Below are 13 crystals that contain tantalum. Their density, density of states near the Fermi level and volume per atom come from r2SCAN calculations carried out in GPAW 26.7.0. Unlike the other columns, the mean atomic mass comes directly from the formula, not from the calculations.

```
crystal,structure,density (g/cm³),DOS within 0.2 eV of the Fermi level (states/eV per atom),volume per atom (Å³),mean atomic mass (u)
TaW,Imma,17.894,0.67,16.9,182.4
TaW,Cmme,17.890,0.69,16.9,182.4
TaB,rock salt,13.190,0.17,12.1,95.9
Ta2Mo3,C2/m,13.050,0.53,16.5,129.9
TaAl2W3Mo2,C2,13.002,0.30,15.6,122.3
Ta2VC3,Immm,11.814,0.42,10.5,74.8
Ta3Nb5,Pmmm,11.575,1.39,18.1,125.9
HfTaCo4Ge4,Cmmm,10.557,0.50,13.9,88.6
TaRuPb2O6,P4/mmm,10.191,0.21,12.9,79.2
Ta3Si5,P4/mmm,9.471,0.75,15.0,85.4
TaSi2,I4/mmm,9.002,0.26,14.6,79.0
HfTaPd2Si4,Pm,8.908,0.29,16.0,85.6
TaNb3Si3Ge,Pm,7.841,0.36,16.3,77.1
```

Of all entries, Ta3Nb5 has the highest density of states near the Fermi level (1.39 states/eV per atom) and TaB has the lowest (0.17 states/eV per atom). Crystals with a larger volume per atom mostly have a higher density of states near the Fermi level as well. The tendency does not hold for TaSi2 and Ta2VC3. Although TaSi2 has the larger volume per atom, 14.6 Å³ compared with 10.5 Å³, its density of states near the Fermi level of 0.26 states/eV per atom is lower than the 0.42 states/eV per atom of Ta2VC3.